### Table of maximum atomic spin moment and volume per atom for crystals of four elements

Below are 15 crystals of four elements with their maximum atomic spin moment and volume per atom. The values come from PBE+U calculations in VASP 6.6.1.

| crystal | structure | max. spin moment of an atom (μB) | volume per atom (Å³) |
|---|---|---|---|
| CoNi2SbO6 | R3 | 1.77 | 10.3 |
| Mg2MnCoO5 | Ima2 | 3.19 | 10.6 |
| Li2Fe3WO8 | Cc | 4.27 | 11.0 |
| MgCr3Fe2O8 | Cm | 4.30 | 11.1 |
| Ca2VSeO6 | I4/m | 0.97 | 11.9 |
| Mg4CrInO7 | P6_3/mmc | 3.01 | 12.2 |
| CaCrFeO4 | Pmmn | 4.25 | 12.3 |
| BaAl4NiO8 | Imm2 | 1.82 | 12.5 |
| Sr3CoSb2O9 | Immm | 2.68 | 13.3 |
| MnCuMo2O8 | P-1 | 4.53 | 13.5 |
| BaCdNi4O8 | Imm2 | 1.99 | 13.7 |
| Sr3V2PbO9 | P-62c | 0.00 | 15.0 |
| Ba3CoIrO6 | C2/c | 2.65 | 15.7 |
| Rb2ZnNi2O4 | C2/c | 1.77 | 16.1 |
| BaEu2Cu4Si16 | I4/mmm | 6.71 | 18.0 |

- The extremes of volume per atom are BaEu2Cu4Si16 with 18.0 Å³ and CoNi2SbO6 with 10.3 Å³.
- The maximum atomic spin moment does not follow the volume per atom in any evident way in these data.
- Splitting the table, the 4 crystals that contain barium average 15.0 Å³ in volume per atom, while the others average 12.5 Å³.